This table holds the electron affinity, minimum direct gap and ionisation energy of 7 films that contain mercury. The numbers come from r2SCAN calculations run in the unnamed code. We did not relax the structures with the same method. The relaxation was done before, with PBE.

```
crystal             crystal structure                     film  electron affinity (eV)  minimum direct gap (eV)  ionisation energy (eV)
HgSnCO(11-20)                     R3m                   14.5 Å                   5.119                     0.35                    5.47
CdHg4TeSe4(010)                  Imm2                    9.0 Å                   4.688                     0.79                    5.47
MgZn3CdHgO6(10-10)                  –  10 Å, Hg at the surface                   4.681                     1.58                    6.26
CdHgS2(11-20)                    P3m1                    8.4 Å                   4.550                     1.64                    6.19
CdHgTeSe(11-20)                  P3m1                   11.4 Å                   4.324                     1.15                    5.47
HgTe(10-10)                    P3_221                    9.6 Å                   4.107                     0.89                    5.00
Cd2HgTe2Se(010)                  Imm2                    4.6 Å                   3.758                     1.79                    5.55
```

Cd2HgTe2Se(010) has the smallest electron affinity of all entries. HgSnCO(11-20) has the largest electron affinity. Compare the electron affinity and minimum direct gap columns. Mostly, where the electron affinity is larger, the minimum direct gap is smaller.

Not all crystals follow it. MgZn3CdHgO6(10-10) has a larger electron affinity than HgTe(10-10), 4.681 eV versus 4.107 eV. Its minimum direct gap, however, is larger: 1.58 eV versus 0.89 eV. For CdHg4TeSe4(010) and MgZn3CdHgO6(10-10), the electron affinity is close: 4.688 eV versus 4.681 eV. The minimum direct gap is not close: 0.79 eV versus 1.58 eV. The mean electron affinity is 4.219 eV for the 4 crystals that contain tellurium. It is 4.783 eV for the remaining crystals.